## Films that contain scandium: electron affinity, surface energy and ionisation energy

The table lists the electron affinity, surface energy and ionisation energy of 6 films that contain scandium, calculated with PBE in Quantum ESPRESSO 7.5.

```
crystal,crystal structure,film,electron affinity (eV),surface energy (J/m²),ionisation energy (eV)
Sc2Se3(010),Pnma,7.6 Å,4.597,0.258,6.150
Sc2BiN3(010),Immm,4.8 Å,1.871,0.311,3.593
YSc2N3(010),Immm,9.4 Å,3.161,1.031,3.326
ScNbSi2(010),Pmn2_1,13.9 Å,2.203,1.790,2.328
ScInN2(11-20),R-3m,6.5 Å,4.226,1.835,4.283
Sc3InN4(11-20),R-3m,8.1 Å,3.192,2.322,3.717
```

When we move to crystals whose ionisation energy is higher, the electron affinity mostly becomes larger too. Compare Sc2BiN3(010) with YSc2N3(010): the ionisation energy is 3.593 eV for Sc2BiN3(010) and 3.326 eV for YSc2N3(010), while the electron affinity is 1.871 eV and 3.161 eV. So the crystal with the higher ionisation energy here has the smaller electron affinity. The smallest electron affinity belongs to Sc2BiN3(010) (1.871 eV), the largest electron affinity to Sc2Se3(010) (4.597 eV).